The table lists 8 point defects in crystals that contain bismuth together with their defect formation energy and density of states near the Fermi level. All values were calculated with PBEsol in GPAW.

```
crystal   crystal structure                                      defect  defect formation energy (eV)  DOS within 0.4 eV of the Fermi level (states/eV per atom)
LiHg2Bi             Heusler         Li-on-Hg antisite, cell of 32 atoms                         -0.48                                                      0.338
Cu2SnBi               P-6m2         Bi-on-Sn antisite, cell of 32 atoms                          0.18                                                      0.366
PdBi              NiAs type         Pd-on-Bi antisite, cell of 32 atoms                          0.81                                                      0.521
GaInBiSb                R3m                In vacancy, cell of 27 atoms                          0.97                                                      0.305
Ga6Bi5Sb               Pmm2  Ga vacancy (site 4 of 4), cell of 23 atoms                          1.04                                                      0.359
BiSb3Te6                 Cm  Sb vacancy (site 2 of 3), cell of 29 atoms                          1.16                                                      0.297
InBiH6               P4/mmm                Bi vacancy, cell of 31 atoms                          1.26                                                      0.094
PtBi2                  Pa-3           Bi interstitial, cell of 25 atoms                          2.95                                                      0.422
```

The highest density of states near the Fermi level in the table belongs to the Pd-on-Bi antisite in PdBi, at 0.521 states/eV per atom. The lowest belongs to the Bi vacancy in InBiH6, at 0.094 states/eV per atom. We look for a trend between the defect formation energy and the density of states near the Fermi level. This table shows none.